Computed density of states near the Fermi level, mean nearest-neighbour distance, surface energy and work function for films with (110) faces

Table 1 lists the density of states near the Fermi level, mean nearest-neighbour distance, surface energy and work function of 9 films with (110) faces. I calculated all values with r2SCAN+rVV10 in the unnamed code.

| crystal | crystal structure | film | DOS within 0.2 eV of the Fermi level (states/eV per atom) | mean nearest-neighbour distance (Å) | surface energy (J/m²) | work function (eV) |
|---|---|---|---|---|---|---|
| MgSc(110) | CsCl type | 15.1 Å | 1.290 | 3.08 | 1.28 | 3.92 |
| Nb8In(110) | I4/mmm | 13.9 Å | 1.077 | 2.80 | 2.85 | 4.63 |
| Ta3WMo2(110) | P4/mmm | 6.8 Å | 0.986 | 2.75 | 3.38 | 4.83 |
| HfTiSi2Ge2(110) | F222 | 6.4 Å | 0.414 | 2.50 | 1.79 | 4.75 |
| Ta2Ni3(110) | P4/nmm | 6.6 Å | 0.610 | 2.49 | 2.71 | 4.77 |
| ScAl2GaP4(110) | P4/mmm | 5.2 Å | 0.201 | 2.45 | 0.66 | 4.79 |
| Cu(110) | fcc | 5.0 Å | 0.336 | 2.45 | 2.13 | 4.55 |
| BeNi(110) | CsCl type | 3.7 Å | 0.379 | 2.21 | 2.83 | 5.07 |
| NiSi(110) | Pnma | 7.0 Å | 0.342 | 2.20 | 2.36 | 4.74 |

Of the crystals in the table, MgSc(110) has the largest mean nearest-neighbour distance, 3.08 Å, and NiSi(110) has the smallest, 2.20 Å. As a rule, though not without exception, a crystal with a larger mean nearest-neighbour distance also has a higher density of states near the Fermi level here. The trend breaks down for ScAl2GaP4(110) relative to NiSi(110). Its mean nearest-neighbour distance is larger, at 2.45 Å against 2.20 Å, but its density of states near the Fermi level is lower, at 0.201 states/eV per atom against 0.342 states/eV per atom.